The following table summarises the maximum atomic spin moment and gap between filled and empty levels obtained so far for 11 point defects in crystals that contain iodine. Every value comes from a calculation with r2SCAN, run in VASP 6.6.1. The structures used here were relaxed beforehand with PBE.

| crystal | crystal structure | defect | max. spin moment of an atom (μB) | gap between filled and empty levels (eV) |
|---|---|---|---|---|
| Ca3PI3 | Pm-3m | I vacancy, cell of 27 atoms | 0.03 | 0.829 |
| Cs3SbAsI9 | P3m1 | Cs vacancy (site 2 of 3), cell of 27 atoms | 0.05 | 0.000 |
| Na3LiI4 | P-43m | Cu interstitial, cell of 33 atoms | 0.23 | 0.532 |
| PbICl | Pnma | Se-doped, cell of 24 atoms | 0.36 | 0.200 |
| LiIO3 | P6_3 | I vacancy, cell of 29 atoms | 0.37 | 1.732 |
| LiI | NiAs type | Te-doped, cell of 48 atoms | 0.37 | 0.000 |
| BaI2 | P-62m | 16.7% Se | 0.38 | 0.902 |
| Cs2SnI3Br3 | Fmm2 | 16.7% S | 0.38 | 0.771 |
| RbNaHI | P4mm | 25% Te | 0.40 | 0.000 |
| PbIF | – | Bi-doped, sheet, cell of 24 atoms | 0.60 | 1.287 |
| CsMnI3 | P6_3/mmc | Mn vacancy, cell of 29 atoms | 4.44 | 0.202 |

The gap between filled and empty levels and the maximum atomic spin moment do not appear to be connected in any clear way for these crystals. Se-doped PbICl and the Mn vacancy in CsMnI3 have almost the same gap between filled and empty levels (0.200 eV and 0.202 eV), yet their maximum atomic spin moment differs clearly, at 0.36 μB and 4.44 μB.